## Computed formation energy and lattice parameter a across crystals of space group Pm that contain selenium

Calculated with r2SCAN+D3(BJ) in GPAW 26.7.0, the formation energy and lattice parameter a of 6 crystals of space group Pm that contain selenium are collected in the table below.

| crystal | formation energy (eV/atom) | a (Å) |
|---|---|---|
| ZrSeS2 | -1.4259 | 5.24 |
| Al8Te3Se3S2 | -0.6909 | 6.62 |
| ZrTeSe2 | -1.0889 | 5.57 |
| Hf2Sn2Se3S5 | -1.1027 | 6.48 |
| Ga8Te3Se3S2 | -0.5892 | 6.63 |
| In8Te3Se3S2 | -0.5882 | 7.06 |

In most pairs, the crystal with the higher formation energy also has the larger lattice parameter a. ZrTeSe2 and Hf2Sn2Se3S5 run against this tendency: ZrTeSe2 has the higher formation energy (-1.0889 eV/atom against -1.1027 eV/atom), yet its lattice parameter a is smaller, 5.57 Å against 6.48 Å. The lattice parameter a increases step by step along Al8Te3Se3S2 6.62 Å, Ga8Te3Se3S2 6.63 Å, In8Te3Se3S2 7.06 Å, where only one element changes down a group. In8Te3Se3S2 has the largest lattice parameter a, 7.06 Å, while ZrSeS2 has the smallest, 5.24 Å. Calculations of this kind do not show whether all of these crystals can be made. Some exist only on paper.